The table reports band gaps for 8 crystals that contain gallium. These values were not measured but calculated, with PW91 in GPAW. The geometries used here had been obtained beforehand by relaxation with PBEsol. The column of mean atomic masses is given by the formula of each crystal rather than by the calculations. Compared with measurements, band gaps from PW91 are usually too small.

```json
[
  {"crystal": "Al3GaO6", "structure": "R-3", "mean atomic mass (u)": 25, "band gap (eV)": 4.9},
  {"crystal": "Sc3GaO6", "structure": "R-3", "mean atomic mass (u)": 30, "band gap (eV)": 4.3},
  {"crystal": "Al2GaInO6", "structure": "Cm", "mean atomic mass (u)": 33, "band gap (eV)": 2.2},
  {"crystal": "GaCuSe2", "structure": "I-42d", "mean atomic mass (u)": 73, "band gap (eV)": 0.2},
  {"crystal": "AlGaIn2Se6", "structure": "P-6m2", "mean atomic mass (u)": 80, "band gap (eV)": 0.0},
  {"crystal": "NaLiGa2Te4", "structure": "P-42_1m", "mean atomic mass (u)": 85, "band gap (eV)": 0.0},
  {"crystal": "AlGaSbN", "structure": "R3m", "mean atomic mass (u)": 58, "band gap (eV)": 0.0},
  {"crystal": "Ga2InAs3", "structure": "P3m1", "mean atomic mass (u)": 80, "band gap (eV)": 0.0}
]
```

In most cases, the mean atomic mass is lower where the band gap is larger. One deviation is seen for GaCuSe2 compared with AlGaSbN: the band gap is larger for GaCuSe2 (0.2 eV) than for AlGaSbN (0.0 eV), whereas the mean atomic mass of GaCuSe2 (73 u) is higher than that of AlGaSbN (58 u). For the remaining crystals the mean band gap is 0.0 eV, whereas for the 3 crystals that contain oxygen it is 3.8 eV.